We computed density of states near the Fermi level, maximum shift of a host atom and defect formation energy with r2SCAN in the unnamed code for 17 point defects in crystals that contain tin, and the table gives the results.

```
crystal,crystal structure,defect,DOS within 0.4 eV of the Fermi level (states/eV per atom),max. shift of a host atom (Å),defect formation energy (eV)
SiGe2Sn,Pm,"Si interstitial, cell of 25 atoms",0.124,2.117,3.21
Y4Sn3,I-43d,"Y vacancy, cell of 27 atoms",0.467,0.341,3.21
Si3GeSn2C4,P3m1,"Ge-on-C antisite (next to 1 Si), cell of 40 atoms",0.074,0.432,3.20
Si6GeSnC6,R3m,"C-on-Si antisite (site 2 of 6), cell of 42 atoms",0.096,0.685,3.03
Ge3Sn,Fmm2,"Sn vacancy, cell of 31 atoms",0.211,0.472,2.59
AlCu3Ag3Sn,Pm,"Al vacancy, cell of 31 atoms",0.282,0.173,1.60
Ge2Sn3,R-3m,"Sn vacancy (next to 4 Sn), cell of 29 atoms",0.231,0.612,1.55
Si2Ge7Sn5,R3m,"Ge vacancy (site 4 of 7), cell of 41 atoms",0.181,0.922,1.30
Si4Ge3SnC2,Cm,"C vacancy (next to 2 Si), cell of 29 atoms",0.143,0.742,1.26
Si2GeSnC2,P3m1,"C vacancy (next to 1 Si), cell of 23 atoms",0.214,0.112,1.23
Ag5SnPbO6,P312,"Pb interstitial, cell of 27 atoms",0.117,1.487,1.05
AgSnBi,R-3m,"Ag-on-Sn antisite, cell of 24 atoms",0.226,0.170,0.36
CuPd2Sn,Pmmm,"H interstitial, cell of 33 atoms",0.428,0.026,0.07
SiGe5Sn2,R3m,"Ge-on-Sn antisite (next to 4 Ge), cell of 32 atoms",0.057,0.133,-0.13
Si2Ge7Sn,R3m,"Ge-on-Si antisite (next to 3 Ge and 1 Sn), cell of 40 atoms",0.039,0.043,-0.13
Si9GeSn4,R3m,"Sn vacancy (site 2 of 4), cell of 41 atoms",0.160,0.561,-0.19
AuSn4,C2/c,"O interstitial, cell of 31 atoms",0.368,0.441,-1.97
```

There is no obvious pattern linking the density of states near the Fermi level to the maximum shift of a host atom in these results.

All defects here are neutral. Their energies refer to atoms exchanged with the pure elements.